Computed work function and density of states near the Fermi level across films with (001) faces

For 7 films with (001) faces, the table gives work function and density of states near the Fermi level. The values come from PBEsol calculations that I run in VASP. The geometries are those relaxed with LDA, a separate step with another method.

```
crystal,crystal structure,film,work function (eV),DOS within 0.2 eV of the Fermi level (states/eV per atom)
VSi2(001),Fddd,6.2 Å,4.255,1.052
RhSn(001),P2_13,10.2 Å,4.449,0.524
RhRu2(001),C2/c,10.6 Å,5.251,1.199
HfGe2(001),–,"9 Å, Hf at the surface",4.281,0.352
Ni3Sn2Sb2(001),C2/m,10.1 Å,4.239,0.535
Lu2Hf3Ge10(001),–,"9 Å, Lu at the surface",3.884,0.468
Be3Cu(001),C2/m,12.8 Å,4.580,0.180
```

The density of states near the Fermi level is highest for RhRu2(001), at 1.199 states/eV per atom, and lowest for Be3Cu(001), at 0.180 states/eV per atom. The density of states near the Fermi level tells you little about the work function here. The two show no clear link in this table.